## Data set: minimum direct gap, formation energy and density of crystals that contain oxygen

The table below gives calculated minimum direct gap, formation energy and density for 7 crystals that contain oxygen, obtained with r2SCAN as implemented in VASP. The mean atomic mass is not a calculated result. It follows directly from the chemical formula.

```
crystal	minimum direct gap (eV)	formation energy (eV/atom)	density (g/cm³)	mean atomic mass (u)
Ba3WO6 (R-3)	3.44	-2.9094	6.2	69.2
ZrHf2SiO8 (C222)	4.52	-3.4973	6.7	50.4
Ta2O5 (Cm)	3.62	-3.0568	8.2	63.1
LaTaO4 (Cmmm)	3.24	-3.3015	7.2	64.0
LaTa2AlO8 (C2)	4.03	-3.2276	7.0	54.6
BaCaZr2O6 (Cmcm)	4.02	-3.6014	5.4	45.6
NaBiO2 (R-3m)	1.95	-1.4064	7.3	66.0
```

The largest minimum direct gap in the table belongs to ZrHf2SiO8 (4.52 eV), and the smallest to NaBiO2 (1.95 eV). Sorting the table by minimum direct gap shows that the mean atomic mass is mostly lower where the minimum direct gap is larger, though not in every case. One counter-example is Ba3WO6, whose minimum direct gap of 3.44 eV is larger than the 3.24 eV of LaTaO4. Even so, its mean atomic mass is higher, at 69.2 u compared with 64.0 u.